### Distance to the site's neighbours and change in volume per atom for a set of point defects in crystals that contain indium

Calculated distance to the site's neighbours and change in volume per atom are given for 9 point defects in crystals that contain indium. The calculations used PET-OMat-S+D3(BJ) and were run in UPET.

```
crystal      crystal structure                      defect  mean distance to neighbours (Å)  change in volume (%)
Ga2In3P5                 I-4m2                      20% Te                           2.8092                 9.419
GaInTe2                  P-6m2                    12.5% Pb                           2.9230                 1.857
GaInSbP                   P3m1                    12.5% Sn                           2.6595                 1.834
InCuTeS             I2_12_12_1                      25% Sn                           2.7663                 1.169
ZnIn2GeO6                  R-3  Ga-doped, cell of 40 atoms                           1.9986                 1.144
GaInAs2                  P-4m2                      25% Ge                           2.5574                -0.164
Ga3In2P5                   R3m                    12.5% Hg                           2.5051                -0.243
Ga3In5Se5S3                 Cm                      10% Cd                           2.6079                -0.330
NbInO4                    P2/c  Ti-doped, cell of 24 atoms                           2.0062                -1.353
```

A larger distance to the site's neighbours mostly goes with a larger change in volume per atom in this set. Ga3In5Se5S3 with 10% Cd and Ga-doped ZnIn2GeO6 do not follow this tendency. Ga3In5Se5S3 with 10% Cd has the larger distance to the site's neighbours (2.6079 Å against 1.9986 Å), but its change in volume per atom (-0.330 %) is smaller than that of Ga-doped ZnIn2GeO6 (1.144 %). Of the crystals listed, GaInTe2 with 12.5% Pb has the largest distance to the site's neighbours, at 2.9230 Å, and Ga-doped ZnIn2GeO6 the smallest, at 1.9986 Å. The mean distance to the site's neighbours is 2.6770 Å over the 6 crystals that contain gallium and 2.2570 Å over all other entries.